The table lists the formation energy and density of states near the Fermi level of 6 crystals of space group P4/mmm that contain oxygen. The values were calculated with WC in SIESTA 5.4.2. The column for mean atomic mass is taken from the formula of each crystal. It is not a calculated result.

```
crystal    formation energy (eV/atom)  mean atomic mass (u)  DOS within 0.2 eV of the Fermi level (states/eV per atom)
La2TiBiO6                       -2.51                  63.1                                                       0.51
TiTaPb2O6                       -2.39                  73.9                                                       0.29
La2TiRuO6                       -2.93                  52.3                                                       0.29
La2HgGeO6                       -2.00                  64.7                                                       0.22
Sr2TiTaO6                       -3.38                  50.0                                                       0.20
Na2TiWO6                        -2.58                  37.4                                                       0.07
```

The table shows a tendency. The higher the mean atomic mass, the higher the formation energy, in most cases. Compare TiTaPb2O6 and La2HgGeO6. The mean atomic mass is 73.9 u for TiTaPb2O6 and 64.7 u for La2HgGeO6. The formation energy is -2.39 eV/atom for TiTaPb2O6 and -2.00 eV/atom for La2HgGeO6. So TiTaPb2O6 has the higher mean atomic mass but the lower formation energy.